A table of calculated elastic constant C12 and mean nearest-neighbour distance for crystals of three elements

We calculated the elastic constant C12 and mean nearest-neighbour distance of 7 crystals of three elements with PBE, using VASP, and collected the results in the table below.

```
crystal          structure  C12 (GPa)  mean nearest-neighbour distance (Å)
TaMoN                  R3m        219                                2.158
Hf2TiC3             I4/mmm        136                                2.228
Al4P2S3              P-6m2         80                                2.405
Al5As2P3               R3m         47                                2.406
CsMnF3    cubic perovskite         44                                2.374
Cd3SnTe4            P4/mmm         38                                3.055
Mg2AsBr                R3m         32                                2.580
```

Crystals with a higher elastic constant C12 mostly showed a smaller mean nearest-neighbour distance. The tendency did not hold for Al4P2S3 compared with CsMnF3: with a higher elastic constant C12 (80 GPa against 44 GPa), Al4P2S3 had a larger mean nearest-neighbour distance, 2.405 Å against 2.374 Å.